# Volume per atom, formation energy and density of states near the Fermi level computed for a set of crystals of three elements

The table lists the volume per atom, formation energy and density of states near the Fermi level of 8 crystals of three elements, calculated with LDA in GPAW.

| crystal | volume per atom (Å³) | formation energy (eV/atom) | DOS within 0.2 eV of the Fermi level (states/eV per atom) |
|---|---|---|---|
| NbWS4 (P-6m2) | 17.6 | -1.14 | 0.41 |
| Zn2PF (P-6m2) | 15.8 | -0.91 | 0.10 |
| MgHgSe2 (P-6m2) | 25.6 | -0.63 | 0.10 |
| Ti3TaSi4 (Pmmm) | 14.2 | -0.53 | 0.56 |
| Ta6Si2Ge (P-62m) | 15.9 | -0.37 | 0.85 |
| AlNi2Ag (Heusler) | 12.2 | -0.23 | 0.55 |
| WSiGe (Cm) | 13.9 | -0.21 | 0.15 |
| Al3InC3 (P-6m2) | 13.2 | 0.32 | 0.27 |

- Crystals with a larger volume per atom tend to have a lower formation energy.
- MgHgSe2 has a larger volume per atom than NbWS4, 25.6 Å³ against 17.6 Å³. Its formation energy is nevertheless higher, -0.63 eV/atom against -1.14 eV/atom.
- Al3InC3 has the highest formation energy in the set, 0.32 eV/atom, while NbWS4 has the lowest formation energy, -1.14 eV/atom.